### Change in volume per atom, maximum gap near the Fermi level and distance to the site's neighbours in point defects in crystals that contain tin

This table covers 10 point defects in crystals that contain tin. Its columns hold the change in volume per atom, maximum gap near the Fermi level and distance to the site's neighbours, which we obtain from PBEsol calculations in VASP.

| crystal | crystal structure | defect | change in volume (%) | max. gap near the Fermi level (eV) | mean distance to neighbours (Å) |
|---|---|---|---|---|---|
| GeSn3O8 | P2/m | In-doped, cell of 24 atoms | 1.575 | 1.0 | 2.1305 |
| HfSnO4 | Cmmm | 6.25% F, +3% biaxial strain in the (001) plane | 1.329 | 2.0 | 2.2406 |
| Ba3Hf2SnO9 | P4/mmm | 11.1% N | 1.274 | 2.1 | 2.1151 |
| SnC | zinc blende | 6.25% N | 0.111 | 0.5 | 2.2028 |
| K2SnBr6 | P2_1/c | 4.17% Se | -0.009 | 0.6 | 2.5579 |
| Si4SnC5 | P3m1 | 6.67% N | -0.762 | 0.6 | 1.9411 |
| SiSnC2 | P-4m2 | 25% N | -0.862 | 0.7 | 2.0499 |
| ZrSn3S8 | R-3m | 8.33% Ga | -1.040 | 0.6 | 2.4898 |
| WSnO4 | P2_13 | In-doped, cell of 24 atoms | -1.135 | 1.5 | 2.2241 |
| K2SnAs2S6 | P-3 | Cd-doped, cell of 33 atoms | -1.158 | 1.4 | 2.5790 |

Ba3Hf2SnO9 with 11.1% N has the largest maximum gap near the Fermi level in the table, 2.1 eV, and SnC with 6.25% N has the smallest maximum gap near the Fermi level, 0.5 eV. Knowing the maximum gap near the Fermi level of a crystal in this table tells us little about its change in volume per atom.